The gap between filled and empty levels and maximum atomic spin moment of lead-doped crystals

Here we summarize PBE calculations in GPAW 26.7.0 of the gap between filled and empty levels and maximum atomic spin moment for 9 lead-doped crystals. The crystal structures were relaxed beforehand with PBEsol.

| crystal | crystal structure | defect | gap between filled and empty levels (eV) | max. spin moment of an atom (μB) |
|---|---|---|---|---|
| BiFeO3 | R3c | Pb-doped, cell of 30 atoms | 0.000 | 3.58 |
| AlGaO3 | R-3 | Pb-doped, cell of 40 atoms | 0.000 | 0.23 |
| Al2GaInO6 | R3 | Pb-doped, cell of 40 atoms | 0.000 | 0.21 |
| GaAlN2 | R3m | Pb-doped, cell of 28 atoms | 0.000 | 0.12 |
| Al3GaO6 | R3 | Pb-doped, cell of 40 atoms | 0.044 | 0.24 |
| GaS | – | Pb-doped, sheet, cell of 36 atoms | 0.062 | 0.14 |
| LiAlS2 | R3m | Pb-doped, cell of 28 atoms | 0.066 | 0.22 |
| LaYAl2O6 | R32 | Pb-doped, cell of 40 atoms | 0.222 | 0.24 |
| Tl2SiF6 | Fm-3m | Pb-doped, cell of 36 atoms | 0.337 | 0.21 |

In this table, Pb-doped BiFeO3 has the largest maximum atomic spin moment, at 3.58 μB, and Pb-doped GaAlN2 the smallest, at 0.12 μB. In this table there is no clear relation between the maximum atomic spin moment and the gap between filled and empty levels. The 6 crystals that contain aluminium have a mean maximum atomic spin moment of 0.21 μB, and the others one of 1.31 μB.